Computed density, formation energy and mean nearest-neighbour distance of crystals of space group P3m1 that contain nitrogen

This memo reports density, formation energy and mean nearest-neighbour distance for 12 crystals of space group P3m1 that contain nitrogen. All values come from LDA calculations in Quantum ESPRESSO.

| crystal | density (g/cm³) | formation energy (eV/atom) | mean nearest-neighbour distance (Å) |
|---|---|---|---|
| ZrHfAlN3 | 9.06 | -1.92 | 2.123 |
| GaB2PN2 | 4.41 | -0.61 | 1.639 |
| WMo3N4 | 11.30 | -0.79 | 2.134 |
| GaIn2AsN2 | 6.51 | -0.18 | 2.109 |
| TaWN | 17.09 | -0.69 | 2.146 |
| In3BN4 | 6.71 | -0.06 | 1.911 |
| Zr5Hf3N8 | 10.04 | -2.15 | 2.246 |
| TiWCN | 10.89 | -0.90 | 2.144 |
| HfTiTaN3 | 12.21 | -1.90 | 2.152 |
| HfMoN | 12.10 | -1.07 | 2.130 |
| MgSiN2 | 3.16 | -1.17 | 1.770 |
| MgSnN2 | 5.20 | -0.52 | 2.031 |

- The density and the mean nearest-neighbour distance mostly increase together across the table.
- The trend fails for HfMoN against Zr5Hf3N8: HfMoN leads in density (12.10 g/cm³ against 10.04 g/cm³), but its mean nearest-neighbour distance is smaller (2.130 Å against 2.246 Å).
- Zr5Hf3N8 has the largest mean nearest-neighbour distance in the table, at 2.246 Å, and GaB2PN2 the smallest, at 1.639 Å.

Some of these crystals exist only on paper, and calculations of this kind do not show whether all of them can be made.